**Calculated longitudinal speed of sound, Debye temperature, mean nearest-neighbour distance and bulk modulus for crystals that contain germanium**

The table below lists longitudinal speed of sound, Debye temperature, mean nearest-neighbour distance and bulk modulus for 10 crystals that contain germanium. All values were calculated with PET-OMat-S in UPET.

| crystal | structure | longitudinal speed of sound (km/s) | elastic Debye temperature (K) | mean nearest-neighbour distance (Å) | bulk modulus (GPa) |
|---|---|---|---|---|---|
| YRe2GeC | Cmcm | 4.969 | 315.2 | 2.22 | 190.13 |
| Fe6RuGe | P4/mmm | 5.012 | 409.3 | 2.50 | 126.87 |
| Pt4SiGe3 | Pm | 4.014 | 244.9 | 2.46 | 148.98 |
| GeSn2Te2Se | P-3m1 | 3.479 | 211.3 | 3.03 | 42.60 |
| Co2Pt2Si3Ge | Pm | 5.211 | 378.8 | 2.33 | 171.48 |
| Si4Ge | C2/m | 7.332 | 527.5 | 2.38 | 81.14 |
| AlFe2Co4Ge | P4/nmm | 6.118 | 471.0 | 2.46 | 188.45 |
| Si3GeC2 | Cc | 8.918 | 760.7 | 1.99 | 145.82 |
| Ge2SnN4 | R3m | 7.233 | 627.2 | 2.00 | 185.48 |
| Ge2Sn2Te3Se | Cm | 2.943 | 178.3 | 2.83 | 28.63 |

Mean nearest-neighbour distance and longitudinal speed of sound mostly move in opposite directions. Where the mean nearest-neighbour distance is larger, the longitudinal speed of sound is usually lower. AlFe2Co4Ge is one case that doesn't fit. Its mean nearest-neighbour distance of 2.46 Å is larger than the 2.22 Å of YRe2GeC. Its longitudinal speed of sound of 6.118 km/s is higher than the 4.969 km/s of YRe2GeC.